Band gaps across crystals of space group Cmmm that contain germanium

We calculated the band gaps for 10 crystals of space group Cmmm that contain germanium, using LAK in VASP 6.6.1, and collected the results in the table that follows. All crystal structures had been relaxed with PBEsol before these calculations were run. The mean atomic mass isn't a result of the calculations. It follows directly from the formula.

| crystal | band gap (eV) | mean atomic mass (u) |
|---|---|---|
| ZrGe2O | 0.00 | 63 |
| Zr3GeO8 | 3.06 | 40 |
| TiNbGe2 | 0.00 | 72 |
| GeSn3O8 | 1.94 | 46 |
| Si3GeO8 | 5.08 | 24 |
| HfTiGe2 | 0.00 | 93 |
| Ni3PtGe4 | 0.00 | 83 |
| HfGeO4 | 2.46 | 53 |
| Si2GeSnO8 | 3.65 | 31 |
| Hf3GeO8 | 3.27 | 61 |

On the whole, the larger the band gap, the lower the mean atomic mass, as a rule rather than without fail. Compare Hf3GeO8 with GeSn3O8. The band gap is larger for Hf3GeO8 (3.27 eV against 1.94 eV), but the mean atomic mass of Hf3GeO8 is higher (61 u against 46 u). Averaged over the 7 crystals that contain oxygen, the band gap is 2.78 eV. For the remaining ones it is 0.00 eV.